For 9 crystals that contain arsenic, the volume per atom, minimum optical phonon frequency and band gap were computed with r2SCAN+rVV10, using VASP. The results are given in the table.

```json
[
  {"crystal": "InAs (wurtzite)", "volume per atom (Å³)": 28.177, "min. optical phonon at Γ (cm⁻¹)": 39.59, "band gap (eV)": 0.2},
  {"crystal": "In3As2P (I-4m2)", "volume per atom (Å³)": 27.260, "min. optical phonon at Γ (cm⁻¹)": 51.26, "band gap (eV)": 0.4},
  {"crystal": "ScAsTeSe2 (R3m)", "volume per atom (Å³)": 25.004, "min. optical phonon at Γ (cm⁻¹)": 44.46, "band gap (eV)": 0.4},
  {"crystal": "B2SbAs (P3m1)", "volume per atom (Å³)": 15.836, "min. optical phonon at Γ (cm⁻¹)": 110.57, "band gap (eV)": 0.7},
  {"crystal": "BAs (P-6m2)", "volume per atom (Å³)": 18.568, "min. optical phonon at Γ (cm⁻¹)": 27.82, "band gap (eV)": 0.7},
  {"crystal": "Al2SbAs (P3m1)", "volume per atom (Å³)": 25.930, "min. optical phonon at Γ (cm⁻¹)": 59.66, "band gap (eV)": 0.7},
  {"crystal": "HgAs2O6 (P-31m)", "volume per atom (Å³)": 11.439, "min. optical phonon at Γ (cm⁻¹)": 104.39, "band gap (eV)": 1.4},
  {"crystal": "TiCoAs (half-Heusler)", "volume per atom (Å³)": 14.306, "min. optical phonon at Γ (cm⁻¹)": 258.36, "band gap (eV)": 1.5},
  {"crystal": "AlAs (wurtzite)", "volume per atom (Å³)": 22.743, "min. optical phonon at Γ (cm⁻¹)": 75.48, "band gap (eV)": 2.1}
]
```

Of all the crystals listed, TiCoAs has the highest minimum optical phonon frequency, at 258.36 cm⁻¹. The lowest value belongs to BAs, at 27.82 cm⁻¹. Crystals with a higher minimum optical phonon frequency mostly have a larger band gap as well, though this is a tendency and not a strict rule. Compare In3As2P with BAs. Although In3As2P has the higher minimum optical phonon frequency (51.26 cm⁻¹ versus 27.82 cm⁻¹), its band gap of 0.4 eV is smaller than the 0.7 eV of BAs. Likewise, B2SbAs has a higher minimum optical phonon frequency than AlAs (110.57 cm⁻¹ and 75.48 cm⁻¹), but its band gap is smaller than that of AlAs: 0.7 eV for B2SbAs compared with 2.1 eV for AlAs.